For 9 films that contain magnesium I have computed the surface energy and band gap with LDA, using VASP. The results are collected in the table below.

```
crystal         crystal structure    film  surface energy (J/m²)  band gap (eV)
MgSiO3(11-20)                 R-3   7.1 Å                  1.802            3.6
MgSnSeS(11-20)                R3m   3.9 Å                  0.334            2.2
MgSe(001)               rock salt  13.6 Å                  0.475            1.7
MgZnO2(110)                P4/mmm   8.4 Å                  1.011            1.4
LiMg2Ga(110)              Heusler   4.6 Å                  0.729            0.0
Mg2Ni(101)                 I4/mcm   4.0 Å                  1.179            0.0
MgAl2(11-20)                P-3m1   5.9 Å                  0.915            0.0
SrMgScCd(110)                P4mm   5.2 Å                  0.810            0.0
MgCuO2(001)              I4_1/amd   9.1 Å                  0.618            0.0
```

The surface energy gives little indication of the band gap here. The two do not appear to be related in any clear way.